**Calculated electron affinity, minimum direct gap and ionisation energy for films that contain silicon**

This table reports the electron affinity, minimum direct gap and ionisation energy of 11 films that contain silicon, calculated with HSE06@PBE using GPAW. Before these calculations, the structures had been relaxed with PBE.

| crystal | crystal structure | film | electron affinity (eV) | minimum direct gap (eV) | ionisation energy (eV) |
|---|---|---|---|---|---|
| Si5Sn(11-20) | P3m1 | 4.0 Å, H-capped | 2.764 | 2.742 | 5.51 |
| CdSiAs2(110) | I-42d | 4.2 Å | 4.104 | 1.642 | 5.73 |
| SiGe4(001) | C2/m | 11.0 Å, H-capped | 3.281 | 1.831 | 5.11 |
| LiSiNO(100) | Pca2_1 | 10.5 Å | 1.971 | 5.058 | 7.00 |
| MgSiSb2(010) | Pna2_1 | 9.0 Å | 3.928 | 1.489 | 5.24 |
| SnSiO4(110) | I4_1/amd | 4.6 Å | 5.926 | 3.230 | 9.16 |
| Si7Ge(010) | Cmm2 | 9.5 Å, H-capped | 3.580 | 1.648 | 4.89 |
| ZnSiN2(11-20) | R3m | 9.3 Å | 3.919 | 2.478 | 6.40 |
| TaSi2BiO8(100) | I-4m2 | 6.9 Å | 3.344 | 4.236 | 7.58 |
| SiS2(110) | I-42d | 6.0 Å | 4.154 | 3.371 | 7.50 |
| SiO2(10-10) | P3_121 | 15.9 Å | 4.402 | 4.391 | 8.79 |

With 5.058 eV, LiSiNO(100) shows the largest minimum direct gap in the table, while the smallest minimum direct gap, 1.489 eV, belongs to MgSiSb2(010). In most cases, a larger minimum direct gap goes together with a higher ionisation energy. One deviation concerns LiSiNO(100) and SnSiO4(110), where the minimum direct gap is larger for LiSiNO(100) (5.058 eV, compared with 3.230 eV for SnSiO4(110)) but the ionisation energy of LiSiNO(100) (7.00 eV) is lower than that of SnSiO4(110) (9.16 eV). On average, crystals that contain oxygen (4 of them) show a minimum direct gap of 4.229 eV, and the others one of 2.172 eV.